# Sheets that contain tellurium: layer spacing, density of states near the Fermi level, band gap and mean nearest-neighbour distance

Calculations with LDA in GPAW 26.7.0 gave the layer spacing, density of states near the Fermi level, band gap and mean nearest-neighbour distance of 8 sheets that contain tellurium shown in the table.

| crystal | form | layer spacing (Å) | DOS within 0.2 eV of the Fermi level (states/eV per atom) | band gap (eV) | mean nearest-neighbour distance (Å) |
|---|---|---|---|---|---|
| ZrTe2 | 2 layers | 6.504 | 0.3 | 0.0 | 2.85 |
| HfTe2 | 2 layers | 6.527 | 0.3 | 0.0 | 2.83 |
| HfTeSe | 3 layers | 6.314 | 0.2 | 0.0 | 2.70 |
| HfTeS | parallel, Te over S | 6.854 | 0.3 | 0.0 | 2.61 |
| TaTeS | 2 layers | 6.384 | 0.7 | 0.0 | 2.55 |
| CoTe2 | parallel, Te over a deeper Te | 5.393 | 0.5 | 0.0 | 2.48 |
| Ni2TeSe | 3 layers | 5.474 | 1.0 | 0.0 | 2.36 |
| B2TeC | parallel, B over B | 5.940 | 0.2 | 0.0 | 1.78 |

- Layer spacing: maximum 6.854 Å for HfTeS, minimum 5.393 Å for CoTe2.
- A larger layer spacing mostly goes with a larger mean nearest-neighbour distance.
- One exception: layer spacing is 6.854 Å for HfTeS and 6.504 Å for ZrTe2, while mean nearest-neighbour distance is 2.61 Å for HfTeS and 2.85 Å for ZrTe2, so the mean nearest-neighbour distance of HfTeS is smaller despite its larger layer spacing.
- The 3 crystals that contain hafnium have a mean layer spacing of 6.565 Å. For the others, the mean is 5.939 Å.